Calculated surface energy and mean nearest-neighbour distance, films with (10-10) faces

This table holds surface energy and mean nearest-neighbour distance of 10 films with (10-10) faces. None of it is measured. I calculated everything with MACE-MPA-0 in MACE 0.3.16.

```json
[
  {"crystal": "InSb(10-10)", "crystal structure": "wurtzite", "film": "12.1 Å", "surface energy (J/m²)": 0.4, "mean nearest-neighbour distance (Å)": 2.8333},
  {"crystal": "Mg3Zn2CdTe6(10-10)", "crystal structure": "P31m", "film": "20.1 Å", "surface energy (J/m²)": 0.2, "mean nearest-neighbour distance (Å)": 2.7239},
  {"crystal": "Al5InSb6(10-10)", "crystal structure": "P31m", "film": "13.1 Å", "surface energy (J/m²)": 0.5, "mean nearest-neighbour distance (Å)": 2.6824},
  {"crystal": "ZrRuP(10-10)", "crystal structure": "P-62m", "film": "11.1 Å", "surface energy (J/m²)": 2.0, "mean nearest-neighbour distance (Å)": 2.5212},
  {"crystal": "CoPd(10-10)", "crystal structure": "R-3m", "film": "3.9 Å", "surface energy (J/m²)": 1.7, "mean nearest-neighbour distance (Å)": 2.4771},
  {"crystal": "Ag2O(10-10)", "crystal structure": "CdI2 type", "film": "11.1 Å", "surface energy (J/m²)": 0.8, "mean nearest-neighbour distance (Å)": 2.2723},
  {"crystal": "ZrHf2C3(10-10)", "crystal structure": "P-3m1", "film": "11.4 Å", "surface energy (J/m²)": 3.6, "mean nearest-neighbour distance (Å)": 2.2283},
  {"crystal": "NbC(10-10)", "crystal structure": "NiAs type", "film": "5.4 Å", "surface energy (J/m²)": 2.3, "mean nearest-neighbour distance (Å)": 2.1714},
  {"crystal": "HfTa2C3(10-10)", "crystal structure": "P-3m1", "film": "11.0 Å", "surface energy (J/m²)": 3.4, "mean nearest-neighbour distance (Å)": 2.1464},
  {"crystal": "MoN(10-10)", "crystal structure": "P6_3/mmc", "film": "9.8 Å", "surface energy (J/m²)": 1.7, "mean nearest-neighbour distance (Å)": 2.1204}
]
```

ZrHf2C3(10-10) has the highest surface energy in the table, 3.6 J/m². Mg3Zn2CdTe6(10-10) has the lowest, 0.2 J/m². Crystals with a larger mean nearest-neighbour distance mostly have a lower surface energy. ZrHf2C3(10-10) and MoN(10-10) go against this. ZrHf2C3(10-10) has the larger mean nearest-neighbour distance (2.2283 Å against 2.1204 Å), yet its surface energy is higher: 3.6 J/m² against 1.7 J/m². The tendency fails likewise for ZrRuP(10-10) and Ag2O(10-10). Of the two, ZrRuP(10-10) has the larger mean nearest-neighbour distance (2.5212 Å versus 2.2723 Å), but its surface energy is higher, at 2.0 J/m² versus 0.8 J/m². Compare HfTa2C3(10-10) and MoN(10-10): mean nearest-neighbour distance 2.1464 Å and 2.1204 Å, nearly equal. Surface energy 3.4 J/m² and 1.7 J/m², clearly apart.